## Calculated surface energy, density of states near the Fermi level and work function of films that contain mercury

The table below lists the surface energy, density of states near the Fermi level and work function of 10 films that contain mercury, which I calculated with PBE in GPAW.

```
crystal	crystal structure	film	surface energy (J/m²)	DOS within 0.2 eV of the Fermi level (states/eV per atom)	work function (eV)
GaHg(001)	P2_13	5.7 Å	0.17	0.38	4.286
NaHg(001)	Cmcm	8.0 Å	0.27	0.45	2.968
MgHg2(110)	I4/mmm	8.3 Å	0.29	0.43	4.022
InHg(11-20)	R-3m	11.1 Å	0.29	0.50	3.831
HgPtPb4(100)	I422	7.6 Å	0.35	0.52	3.816
Mn2HgS3(100)	Imm2	6.1 Å	0.40	0.17	4.723
Au9HgSn2(100)	C2	13.2 Å	0.45	0.30	4.559
Li3Hg(110)	Fm-3m	9.2 Å	0.58	0.50	3.290
LiMgHgPd(110)	F-43m	4.6 Å	0.74	0.32	3.706
Zr4CuHg(101)	P4/mmm	6.2 Å	1.67	1.38	3.411
```

If we sort the table by work function, NaHg(001) comes at one end with 2.968 eV and Mn2HgS3(100) at the other with 4.723 eV. If I compare two crystals from the table, the one with the larger work function more often than not has the lower density of states near the Fermi level. Not every pair fits. For HgPtPb4(100) and NaHg(001) the work function is 3.816 eV and 2.968 eV, the density of states near the Fermi level 0.52 states/eV per atom and 0.45 states/eV per atom, so HgPtPb4(100) has the higher density of states near the Fermi level in spite of its larger work function.